### Calculated mean nearest-neighbour distance, work function, energy above the bulk and layer spacing of sheets that contain niobium

The table below lists the calculated mean nearest-neighbour distance, work function, energy above the bulk and layer spacing of 12 sheets that contain niobium. All values were obtained with PBE+D3(BJ) in VASP 6.6.1.

| crystal | form | mean nearest-neighbour distance (Å) | work function (eV) | energy above the bulk (J/m²) | layer spacing (Å) |
|---|---|---|---|---|---|
| Nb5S8 | 2 layers | 2.45 | 5.97 | 0.7 | 12.20 |
| Nb3MoS8 | 2 layers | 2.44 | 6.10 | 0.6 | 5.91 |
| NbVS4 | 2 layers | 2.39 | 5.97 | 0.6 | 5.87 |
| Nb3Se2S4 | 2 layers | 2.49 | 5.86 | 0.6 | 6.09 |
| NbFeTe3 | 2 layers | 2.66 | 4.73 | 0.6 | 6.86 |
| HfNbSe4 | 3 layers | 2.62 | 5.01 | 0.6 | 6.08 |
| Nb2PdS6 | 2 layers | 2.40 | 5.62 | 0.5 | 5.72 |
| HfNbS4 | 3 layers | 2.49 | 5.38 | 0.5 | 5.74 |
| YNbSe4 | 2 layers | 2.63 | 5.70 | 0.5 | 5.94 |
| NbBiCl | 3 layers | 2.70 | 3.75 | 0.5 | 7.53 |
| NbSbSe4 | 3 layers | 2.61 | 5.28 | 0.5 | 5.85 |
| Nb3Cl8 | 3 layers | 2.47 | 4.58 | 0.3 | 6.13 |

The work function ranges from 3.75 eV for NbBiCl to 6.10 eV for Nb3MoS8. The mean nearest-neighbour distance and the work function tend to move in opposite directions: a larger mean nearest-neighbour distance usually comes with a smaller work function. Against this trend, YNbSe4 has a larger mean nearest-neighbour distance than Nb3Cl8 (2.63 Å versus 2.47 Å), and still the work function of YNbSe4 is larger: 5.70 eV against 4.58 eV.